We calculated net spin moment per atom and Fermi velocity for 12 crystals that contain iron with LAK, running VASP. The values follow. Before these calculations, all structures had been relaxed with PBE.

| crystal | structure | net moment per atom (μB) | mean Fermi velocity (×10⁵ m/s) |
|---|---|---|---|
| FeSi | P6_3/mmc | 1.1 | 4.36 |
| Fe2BiP | P-6m2 | 1.2 | 4.05 |
| FeNi2Pt | Pmmm | 1.3 | 3.75 |
| FePdPt | Imm2 | 1.3 | 5.29 |
| FeNiIr2 | P4/mmm | 1.4 | 3.55 |
| FeCoNi2 | Pmm2 | 1.5 | 3.70 |
| FeCoPd | I4mm | 1.8 | 4.13 |
| FeNi | R-3m | 1.8 | 3.73 |
| FeRu | R-3m | 1.8 | 3.26 |
| FeNi | I4_1/amd | 1.9 | 3.65 |
| GaFe3 | Cu3Au type | 1.9 | 4.24 |
| MnFeNiPt | Pmmm | 2.0 | 5.10 |

The largest net spin moment per atom is that of MnFeNiPt, at 2.0 μB, and the smallest is that of FeSi, at 1.1 μB. No clear link between net spin moment per atom and Fermi velocity appears here.